Crystals of space group Pm: lattice parameter b and density

Below are the lattice parameter b and density of 8 crystals of space group Pm, all computed with optB88-vdW using VASP.

```
crystal       b (Å)  density (g/cm³)
Si3Ge2SnC2    3.165             4.75
Ga2TeSe       3.989             5.06
Ga2In2Sb3As   4.457             5.36
Mg2Hg2TeSe2S  4.367             5.49
WMoS4         3.223             6.05
Ni4Si3Ge      3.407             6.38
Pd3PtSi2Ge2   3.616             9.20
CoPd2PtGe4    3.578             9.84
```

Of all entries, CoPd2PtGe4 has the highest density (9.84 g/cm³) and Si3Ge2SnC2 the lowest density (4.75 g/cm³). There is no clear link between lattice parameter b and density here. Crystals that contain germanium (4 in the table) average 7.54 g/cm³ in density, the rest 5.49 g/cm³.